**Computed ionisation energy and band gap for films with (100) faces**

This memo reports the ionisation energy and band gap of 9 films with (100) faces. All values were calculated with PBE using Quantum ESPRESSO 7.5.

```
crystal          crystal structure    film  ionisation energy (eV)  band gap (eV)
Al6Sb2AsP3(100)                 C2   6.1 Å                   5.345          0.437
CuBiSeO(100)                P4/nmm   7.9 Å                   4.249          0.473
YScAlN3(100)                  C2/m   9.6 Å                   3.186          0.816
Ga6AsP5(100)                    C2  17.6 Å                   5.210          1.068
MgSb2O6(100)              P4_2/mnm   9.5 Å                   8.133          1.554
LiMnAsO4(100)                  I-4  10.0 Å                   6.084          1.647
TiO2(100)                     C2/m  17.6 Å                   7.451          2.770
YClO(100)                   P4/nmm   5.9 Å                   6.680          3.474
MgSiO3(100)                   C2/m  18.8 Å                   7.704          4.423
```

A tendency is apparent: where the ionisation energy is higher, the band gap is usually larger as well. The tendency is not followed by MgSb2O6(100) and YClO(100). Here MgSb2O6(100) has the higher ionisation energy, 8.133 eV compared with 6.680 eV, while its band gap of 1.554 eV is smaller than the value of 3.474 eV for YClO(100). The ionisation energy ranges from 3.186 eV for YScAlN3(100) to 8.133 eV for MgSb2O6(100). Separating the 6 crystals that contain oxygen from the rest gives mean ionisation energies of 6.717 eV and 4.580 eV, respectively.